Formation energy and volume per atom in a set of crystals that contain carbon

Here are 8 crystals that contain carbon. The columns show formation energy and volume per atom. These are calculated values. The method is SevenNet-0, and the program is SevenNet 0.13.0. One column is not computed: the mean atomic mass. It is taken from the formula.

```json
[
  {"crystal": "TiCrCN (R3m)", "mean atomic mass (u)": 31.47, "formation energy (eV/atom)": -0.79, "volume per atom (Å³)": 9.115},
  {"crystal": "VSiC2 (P3m1)", "mean atomic mass (u)": 25.76, "formation energy (eV/atom)": 0.00, "volume per atom (Å³)": 10.686},
  {"crystal": "Ta3VMo2C6 (Pm)", "mean atomic mass (u)": 71.48, "formation energy (eV/atom)": -0.39, "volume per atom (Å³)": 10.697},
  {"crystal": "WSi2C3 (P3m1)", "mean atomic mass (u)": 46.01, "formation energy (eV/atom)": 0.01, "volume per atom (Å³)": 11.155},
  {"crystal": "Hf3WC4 (R-3m)", "mean atomic mass (u)": 95.92, "formation energy (eV/atom)": -0.76, "volume per atom (Å³)": 11.956},
  {"crystal": "Ag4BC3 (P-6m2)", "mean atomic mass (u)": 59.79, "formation energy (eV/atom)": 0.55, "volume per atom (Å³)": 14.492},
  {"crystal": "Si3GeSn2C4 (P3m1)", "mean atomic mass (u)": 44.23, "formation energy (eV/atom)": 0.25, "volume per atom (Å³)": 14.530},
  {"crystal": "Si3Ge2C (P3m1)", "mean atomic mass (u)": 40.25, "formation energy (eV/atom)": 0.26, "volume per atom (Å³)": 17.202}
]
```

Among these crystals, Ag4BC3 has the highest formation energy. TiCrCN has the lowest one. A larger volume per atom mostly goes with a higher formation energy. The link is not strict. Not every pair fits. Hf3WC4 has the larger volume per atom, 11.956 Å³ compared with 10.686 Å³ for VSiC2. Its formation energy, -0.76 eV/atom, is lower than the 0.00 eV/atom of VSiC2. Group the crystals by whether they contain silicon. The 4 that do average 0.13 eV/atom in formation energy. The others average -0.35 eV/atom.

Not all of these crystals may be possible to make. Calculations of this kind cannot tell. Some are known only on paper.